Crystals that contain gallium: volume per atom, net spin moment per atom and formation energy

Using VASP with PBE+U, the volume per atom, net spin moment per atom and formation energy were calculated for 9 crystals that contain gallium, and the results are collected below. The values of mean atomic mass derive from the composition, not from the calculations.

```
crystal	volume per atom (Å³)	net moment per atom (μB)	mean atomic mass (u)	formation energy (eV/atom)
GaFeF5 (Cmcm)	13.3	0.0	32	-2.770
MnGaTl2F7 (Imma)	16.6	0.0	61	-2.662
BaV2Ga2O7 (P1)	17.5	0.3	41	-2.372
Ba2GaCoO5 (Ima2)	15.3	0.4	54	-2.352
Rb2V2Ga2O7 (Imm2)	21.6	0.0	40	-2.088
Gd3Ga4Cu4 (Cm)	19.2	0.0	91	-0.372
EuGa3Ni (Pm-3m)	18.4	0.5	84	-0.356
GdGa9Fe2 (P6/mmm)	17.1	0.6	75	-0.217
Eu3Ga2Co6 (Im-3m)	17.0	1.3	86	0.005
```

In terms of formation energy, Eu3Ga2Co6 (0.005 eV/atom) and GaFeF5 (-2.770 eV/atom) mark the two ends of the range. Formation energy and net spin moment per atom broadly go together in this set, with a higher formation energy usually matched by a larger net spin moment per atom. Gd3Ga4Cu4 and BaV2Ga2O7 run against this tendency. The formation energy of Gd3Ga4Cu4 is higher (-0.372 eV/atom against -2.372 eV/atom), yet its net spin moment per atom is smaller (0.0 μB against 0.3 μB). For the 3 crystals that contain oxygen, the formation energy averages -2.271 eV/atom. The remaining crystals average -1.062 eV/atom.

Not all of the crystals considered here are necessarily obtainable, as calculations of this kind cannot show this. Some exist only as computed structures.